Maximum gap near the Fermi level and defect formation energy for a set of phosphorus vacancies in crystals that contain phosphorus

We have now completed PBEsol calculations in Quantum ESPRESSO for 11 phosphorus vacancies in crystals that contain phosphorus, and the table below gives the resulting maximum gap near the Fermi level and defect formation energy for each of them.

| crystal | crystal structure | defect | max. gap near the Fermi level (eV) | defect formation energy (eV) |
|---|---|---|---|---|
| MnP2O6 | P-31m | P vacancy, cell of 26 atoms | 0.58 | 7.726 |
| BP | zinc blende | P vacancy, cell of 53 atoms | 0.70 | 5.648 |
| Al4GaInP6 | C222 | P vacancy (next to 4 Al), cell of 23 atoms | 0.61 | 4.013 |
| Al5GaP6 | Pm | P vacancy (site 6 of 6), cell of 23 atoms | 0.52 | 3.912 |
| AlGa3P4 | P-43m | P vacancy, cell of 31 atoms | 0.87 | 3.674 |
| Al3GaAsP3 | Cm | P vacancy (next to 2 Al and 2 Ga), −1% biaxial strain in the (001) plane, cell of 31 atoms | 0.63 | 3.554 |
| Al2Ga3InP6 | Pmm2 | P vacancy (site 6 of 6), cell of 23 atoms | 0.35 | 3.362 |
| AlGa2In2P5 | Cm | P vacancy (next to 1 Al, 2 Ga and 1 In), cell of 29 atoms | 0.55 | 3.237 |
| InP | wurtzite | P vacancy, cell of 35 atoms | 0.49 | 2.378 |
| GaInP2 | R3m | P vacancy (next to 1 Ga and 3 In), cell of 27 atoms | 1.22 | 2.194 |
| AgPS3 | C2/m | P vacancy, cell of 29 atoms | 0.93 | 1.843 |

Knowing the defect formation energy of a crystal in this table tells us little about its maximum gap near the Fermi level. The maximum gap near the Fermi level ranges from 0.35 eV for the P vacancy in Al2Ga3InP6 up to 1.22 eV for the P vacancy in GaInP2.

Defect energies are reported for neutral defects, with atoms exchanged against the pure elements.